Band gap and formation energy of crystals of space group C2

This entry collects band gap and formation energy of 13 crystals of space group C2. We calculated everything with PBEsol, using GPAW 26.7.0. The column for mean atomic mass is just taken from the formula, no calculation involved.

| crystal | band gap (eV) | formation energy (eV/atom) | mean atomic mass (u) |
|---|---|---|---|
| MgGa2Se2S2 | 2.238 | -0.837 | 55 |
| Zn2Al3InSe8 | 1.715 | -0.732 | 68 |
| Ti2TaNbMo2Si12 | 0.000 | -0.621 | 50 |
| TiMoSi2Ge2 | 0.000 | -0.452 | 58 |
| ZnCdBi4Se8 | 0.325 | -0.284 | 118 |
| Li2Pd7Pt7 | 0.000 | -0.212 | 133 |
| Mg2Ge2SbAs2P | 0.666 | -0.191 | 62 |
| AlGa2In3Sb6 | 0.000 | -0.096 | 103 |
| LiAgP2Te6 | 0.000 | -0.036 | 94 |
| InAu4Sb | 0.000 | -0.034 | 171 |
| GaIn2Sb2As | 0.000 | 0.002 | 103 |
| Si3GeC2 | 0.354 | 0.118 | 30 |
| Si5Ge2C3 | 0.450 | 0.134 | 32 |

Of all crystals in the table, Si5Ge2C3 has the highest formation energy (0.134 eV/atom) and MgGa2Se2S2 the lowest formation energy (-0.837 eV/atom). Band gap and formation energy look unrelated in this set, at least as far as we can tell from the table. Splitting the table: the 3 crystals that contain selenium average -0.618 eV/atom in formation energy, the rest -0.139 eV/atom.

Band gaps calculated with PBEsol are usually smaller than measured ones. These results don't settle whether each crystal can be made. Some of them exist only on paper.